Computed distance to the site's neighbours and change in volume per atom across point defects in crystals that contain tungsten

Using PET-OMAD-S in UPET 0.3.1, the distance to the site's neighbours and change in volume per atom were calculated for 11 point defects in crystals that contain tungsten, and the results are tabulated below.

```
crystal,crystal structure,defect,mean distance to neighbours (Å),change in volume (%)
HfW2,cubic Laves,"Ti-doped, cell of 24 atoms",3.144,-0.7
WGe2,I4/mmm,20% Ta,2.728,1.3
Al12W,Im-3,"Mo-doped, cell of 52 atoms",2.711,0.0
WMoSi4,P2_1/m,"As-doped, cell of 24 atoms",2.645,0.8
W3Mo2Si10,C2/m,5% Al,2.629,0.5
WSi2,Immm,"Zn-doped, −0.5% biaxial strain in the (100) plane, cell of 27 atoms",2.619,0.2
BaWO4,I4_1/a,6.25% Se,2.311,5.9
WMoC2,P-3m1,11.1% In,2.306,1.5
TaWN2,P-6m2,5.56% O,2.252,0.4
Ta3WN4,P-6m2,6.25% O,2.251,0.4
WO3,P-42_1m,4.17% F,2.004,0.0
```

In this table the distance to the site's neighbours and the change in volume per atom show no clear relation. The largest change in volume per atom belongs to BaWO4 with 6.25% Se and the smallest change in volume per atom to Ti-doped HfW2.